We look at 8 sheets that contain tin. Their electron affinity and minimum direct gap were calculated with r2SCAN+D3(BJ). The code was VASP.

\begin{tabular}{lrrr}
\hline
crystal & form & electron affinity (eV) & minimum direct gap (eV) \\
\hline
GeSn2S6 & single layer & 5.299 & 1.9 \\
SnSe2 & parallel, Se over a deeper Se & 5.281 & 1.3 \\
TiSn2S6 & single layer & 5.806 & 1.2 \\
SnF4 & single layer & 6.267 & 5.1 \\
HfSn2S6 & single layer & 5.530 & 1.9 \\
GeSnSe2S2 & 2 layers & 5.619 & 0.6 \\
Pt2Sn3S10 & single layer & 4.655 & 2.1 \\
HfSn2Se5S & 2 layers & 5.548 & 1.2 \\
\hline
\end{tabular}

SnF4 has the largest minimum direct gap, at 5.1 eV. GeSnSe2S2 has the smallest, at 0.6 eV. Is electron affinity related to minimum direct gap in this table? Not in any clear way. The mean minimum direct gap is 1.0 eV for the 3 crystals that contain selenium, and 2.4 eV for the others.